# Calculated density, formation energy and volume per atom of crystals of space group P2/m

The table below lists the density, formation energy and volume per atom of 8 crystals of space group P2/m, as calculated with r2SCAN in the unnamed code. The column of mean atomic mass followed from the formula alone and was not part of the calculated results.

| crystal | mean atomic mass (u) | density (g/cm³) | formation energy (eV/atom) | volume per atom (Å³) |
|---|---|---|---|---|
| AlGaCu2O4 | 35.97 | 5.7 | -1.89 | 10.4 |
| Ca3CdCu2O6 | 37.98 | 5.1 | -1.96 | 12.5 |
| FeRuS4 | 47.53 | 5.4 | -0.60 | 14.5 |
| FeRuSe4 | 78.80 | 7.5 | -0.40 | 17.5 |
| CsRbBi2F8 | 65.69 | 5.7 | -2.73 | 19.1 |
| TaNb2In | 120.40 | 10.3 | 0.19 | 19.4 |
| FeRuTe4 | 111.22 | 8.3 | -0.23 | 22.2 |
| TaNb3Se8 | 90.95 | 6.7 | -0.79 | 22.5 |

No crystal in the table exceeded TaNb2In in formation energy (0.19 eV/atom), and none fell below CsRbBi2F8 (-2.73 eV/atom). The formation energy and the density generally rose together: a higher formation energy mostly went with a higher density. Compared with AlGaCu2O4, FeRuS4 had a higher formation energy, -0.60 eV/atom against -1.89 eV/atom, and yet a lower density, 5.4 g/cm³ against 5.7 g/cm³, contrary to the tendency. Splitting the table gave a mean formation energy of -0.41 eV/atom for the 3 crystals that contain iron and of -1.44 eV/atom for the others. Each step down the group in the series FeRuS4 -0.60 eV/atom, FeRuSe4 -0.40 eV/atom, FeRuTe4 -0.23 eV/atom brought an increase in the formation energy.